This table collects the Debye temperature, elastic constant C44 and density of 8 crystals that contain platinum. Each value was calculated in UPET 0.3.1 with PET-OMat-S. The calculations say nothing about whether these crystals can all be made. Some of them exist only on paper.

| crystal | structure | elastic Debye temperature (K) | C44 (GPa) | density (g/cm³) |
|---|---|---|---|---|
| TaGaPt | half-Heusler | 271.66 | 79.18 | 13.3 |
| CoNiCuPt | P4mm | 372.62 | 118.63 | 12.6 |
| Al3CoPtIr | P4mm | 325.34 | 103.75 | 10.9 |
| Al3PtRhRu | P4mm | 429.54 | 96.99 | 9.6 |
| Ti2AuPt | P4/mmm | 298.16 | 89.76 | 12.5 |
| NiCu2Pt | P4/mmm | 323.18 | 92.60 | 12.6 |
| MgTiPt2 | P4/mmm | 268.88 | 80.86 | 12.1 |
| Au7Pt | Fm-3m | 120.75 | 25.29 | 18.6 |

The elastic constant C44 ranges from 25.29 GPa for Au7Pt to 118.63 GPa for CoNiCuPt. Crystals with a higher elastic constant C44 tend to have a higher Debye temperature as well. The comparison of CoNiCuPt with Al3PtRhRu departs from the trend: the elastic constant C44 is 118.63 GPa for CoNiCuPt and 96.99 GPa for Al3PtRhRu, but the Debye temperature is 372.62 K and 429.54 K, so CoNiCuPt has the lower value.